## Calculated minimum direct gap, ionisation energy and electron affinity for films with (110) faces

The table lists minimum direct gap, ionisation energy and electron affinity for 10 films with (110) faces. All values were calculated with SCAN in GPAW 26.7.0. The crystal structures were relaxed beforehand with PBE.

```
crystal         crystal structure                     film  minimum direct gap (eV)  ionisation energy (eV)  electron affinity (eV)
LiAgF2(110)                Pmn2_1                    8.5 Å                     2.06                   6.714                   4.694
CdS(110)              zinc blende                   18.8 Å                     1.65                   6.270                   4.624
BP(110)               zinc blende                    8.0 Å                     1.41                   5.944                   5.119
LiInTe2(110)                I-42d                   11.5 Å                     1.92                   5.859                   3.936
AlAs(110)             zinc blende                    6.1 Å                     0.77                   5.594                   5.074
GaAs(110)             zinc blende                   10.2 Å                     1.17                   5.150                   4.105
Si(110)                   diamond          9.7 Å, H-capped                     1.35                   4.936                   3.587
GaSb(110)             zinc blende                    8.8 Å                     0.89                   4.701                   4.108
Ga5Bi2Sb3(110)                  –  11 Å, Bi at the surface                     0.45                   4.309                   4.016
ScAlN2(110)                P4/mmm                    4.3 Å                     1.39                   3.699                   2.307
```

The ionisation energy ranges from 3.699 eV for ScAlN2(110) to 6.714 eV for LiAgF2(110). As a rule, where the minimum direct gap is larger, the ionisation energy is higher too.

Against the trend, ScAlN2(110) has a larger minimum direct gap than AlAs(110), 1.39 eV against 0.77 eV, and an ionisation energy that is lower, 3.699 eV against 5.594 eV. Of the crystals listed, 3 contain gallium. For them the ionisation energy averages 4.720 eV. The remaining crystals average 5.574 eV. BP(110) and ScAlN2(110) have nearly the same minimum direct gap, 1.41 eV and 1.39 eV. Their ionisation energy differs clearly: 5.944 eV against 3.699 eV.